Here we compare 13 chlorine-doped crystals. We calculate their gap between filled and empty levels and maximum atomic spin moment with r2SCAN, using the unnamed plane-wave code.

| crystal | crystal structure | defect | gap between filled and empty levels (eV) | max. spin moment of an atom (μB) |
|---|---|---|---|---|
| Na2MgC2O6 | R-3 | Cl-doped, cell of 44 atoms | 2.4 | 0.180 |
| CaCO3 | R-3c | Cl-doped, cell of 40 atoms | 2.3 | 0.214 |
| GeSnSeS3 | P1 | Cl-doped, cell of 36 atoms | 0.7 | 0.159 |
| YScSiO5 | C2 | Cl-doped, cell of 32 atoms | 0.6 | 0.275 |
| Cu2SiS3 | Cmc2_1 | Cl-doped, cell of 36 atoms | 0.6 | 0.205 |
| ZrTiO4 | Pmc2_1 | Cl-doped, cell of 24 atoms | 0.6 | 0.257 |
| Sc2AlGaO6 | Cm | Cl-doped, cell of 40 atoms | 0.4 | 0.203 |
| ZnAg2GeSe4 | I-4 | Cl-doped, cell of 32 atoms | 0.3 | 0.214 |
| Cu2ZnSnS4 | Pmn2_1 | Cl-doped, cell of 32 atoms | 0.1 | 0.165 |
| LiNbO3 | R3c | Cl-doped, cell of 40 atoms | 0.1 | 0.201 |
| BN | wurtzite | Cl-doped, cell of 72 atoms | 0.0 | 0.160 |
| Ba2LaRuO6 | P-1 | Cl-doped, cell of 40 atoms | 0.0 | 1.675 |
| LuScAl2O6 | P-3m1 | Cl-doped, cell of 30 atoms | 0.0 | 0.159 |

The gap between filled and empty levels does not follow the maximum atomic spin moment in any clear way across these crystals.